## The maximum shift of a host atom, defect formation energy and outward shift of the neighbours of point defects in crystals that contain carbon

For 12 point defects in crystals that contain carbon, the following table gives the maximum shift of a host atom, defect formation energy and outward shift of the neighbours as calculated with PET-OMAD-S in UPET.

```
crystal    crystal structure                                                                  defect  max. shift of a host atom (Å)  defect formation energy (eV)  mean outward shift of neighbours (Å)
Ge5C                    P3m1                                             C vacancy, cell of 23 atoms                            1.3                        -1.697                                -0.216
SiC                   P6_3mc                        Si-on-C antisite (site 2 of 3), cell of 48 atoms                            0.3                         4.859                                 0.248
Si2GeSnC2               P3m1                              Si vacancy (4-fold site), cell of 23 atoms                            0.3                         1.514                                -0.028
Al8C3N4                 R-3m                               N vacancy (site 2 of 2), cell of 44 atoms                            0.2                         3.949                                 0.126
TaNbCN                P6_3mc  Nb vacancy, −0.8% biaxial strain in the (0001) plane, cell of 31 atoms                            0.2                         2.693                                 0.011
MgHfOs2C4               P4mm                               C vacancy (site 2 of 4), cell of 31 atoms                            0.2                         0.168                                -0.118
Nb5CN4                  I4/m                      Nb vacancy (next to 2 C and 4 N), cell of 29 atoms                            0.2                         1.349                                -0.005
TiTaNbC3                I4mm               C vacancy (next to 1 Nb, 1 Ta and 4 Ti), cell of 29 atoms                            0.1                         0.698                                 0.118
Si3Ge3SnC               P3m1                                     Ge-on-Sn antisite, cell of 32 atoms                            0.1                         0.457                                -0.124
TaNbC2                 P-6m2                     C vacancy (next to 3 Nb and 2 Ta), cell of 31 atoms                            0.1                         1.533                                 0.023
Ti2CN                   C2/m                      Ti vacancy (next to 4 C and 2 N), cell of 31 atoms                            0.1                         6.603                                 0.052
Ta2Nb2CN3               P3m1                                       N-on-C antisite, cell of 32 atoms                            0.0                        -1.341                                 0.015
```

The Si-on-C antisite in SiC has the largest outward shift of the neighbours in the table, 0.248 Å, and the C vacancy in Ge5C has the smallest, -0.216 Å. The table shows a general tendency for the outward shift of the neighbours to increase along with the defect formation energy, although not in every case. The tendency does not hold for the Nb vacancy in TaNbCN and the C vacancy in TiTaNbC3. With 2.693 eV against 0.698 eV, the Nb vacancy in TaNbCN has the higher defect formation energy, yet its outward shift of the neighbours is smaller: 0.011 Å against 0.118 Å. The mean outward shift of the neighbours is -0.123 Å among the 3 crystals that contain germanium and 0.052 Å among the others.

Defect energies refer to neutral defects, with atoms exchanged with the pure elements.